The table lists 13 crystals that contain cobalt with their elastic constant C12, elastic constant C13, transverse speed of sound and Young's modulus. All values were calculated with MACE-MPA-0 in MACE.

| crystal | C12 (GPa) | C13 (GPa) | transverse speed of sound (km/s) | Young's modulus (GPa) |
|---|---|---|---|---|
| CoAg (P-3m1) | 109 | 70 | 2.2 | 119 |
| CoCu3 (R-3m) | 108 | 74 | 2.5 | 146 |
| Fe2Co2Ni (R3m) | 109 | 84 | 2.4 | 130 |
| FeCo2Ni (P3m1) | 144 | 98 | 2.8 | 177 |
| Co2CuAg (P4mm) | 64 | 111 | 2.2 | 122 |
| CoNiRu (P3m1) | 163 | 117 | 3.5 | 316 |
| Co4NiSi10 (R-3m) | 141 | 118 | 3.8 | 184 |
| MnCoPd6 (P4/mmm) | 127 | 124 | 2.4 | 162 |
| CoRh (WC type) | 157 | 126 | 3.3 | 299 |
| CoRhRu (P3m1) | 179 | 138 | 3.6 | 368 |
| AlCoRu (I4mm) | 80 | 139 | 3.1 | 203 |
| TiCo2Ni (P4/mmm) | 152 | 170 | 3.8 | 292 |
| Co2RhW (P4/mmm) | 186 | 198 | 3.5 | 402 |

In most cases, the crystal with the higher transverse speed of sound also has the higher Young's modulus. Some pairs break this pattern. Co4NiSi10 and CoNiRu go against this tendency. Co4NiSi10 has the higher transverse speed of sound of the two (3.8 km/s against 3.5 km/s). Yet its Young's modulus is lower (184 GPa against 316 GPa). Among the crystals, 3 contain rhodium. Their mean transverse speed of sound is 3.5 km/s, against 2.9 km/s for the rest.